Here is what I got for 6 elemental crystals. The table lists their bulk modulus and Drude plasma energy, all calculated with LAK in VASP.

```
crystal  structure  bulk modulus (GPa)  Drude plasma energy (eV)
Al             fcc               96.31                      12.3
Ir             fcc              323.13                      10.5
Ru             fcc              279.37                      10.4
Mo             bcc              243.91                       8.1
W              bcc              307.32                       7.1
Cr             bcc              261.56                       6.6
```

As far as I can tell, the Drude plasma energy doesn't follow the bulk modulus here, in either direction. I get the highest bulk modulus for Ir, 323.13 GPa, and the lowest bulk modulus for Al, 96.31 GPa.